For 7 crystals with the fluorite structure, the lattice parameter a and minimum direct gap listed in the table are results of calculations carried out with VASP at the revTPSS level. Mean atomic masses are included for reference and follow from the formulas rather than from any calculation.

| crystal | a (Å) | minimum direct gap (eV) | mean atomic mass (u) |
|---|---|---|---|
| CaBr2 | 7.15 | 4.135 | 66.6 |
| BaF2 | 6.23 | 7.157 | 58.4 |
| CdF2 | 5.42 | 3.659 | 50.1 |
| CaCl2 | 6.73 | 5.152 | 37.0 |
| CaF2 | 5.47 | 7.787 | 26.0 |
| MgF2 | 4.94 | 7.179 | 20.8 |
| CaH2 | 5.42 | 3.608 | 14.0 |

In most of these crystals a higher mean atomic mass is matched by a larger lattice parameter a, although this holds as a tendency rather than a rule. One departure from the trend concerns CdF2 and CaF2. Although the mean atomic mass of CdF2 is higher, at 50.1 u compared with 26.0 u, its lattice parameter a is smaller, 5.42 Å against 5.47 Å. At one end of the range of lattice parameters a stands CaBr2 with 7.15 Å, at the other MgF2 with 4.94 Å. A mean lattice parameter a of 5.52 Å is found for the 4 crystals that contain fluorine, whereas the others reach an average of 6.43 Å. The lattice parameter a climbs at each step through CaF2 5.47 Å, CaCl2 6.73 Å, CaBr2 7.15 Å, a series in which only one element moves down its group.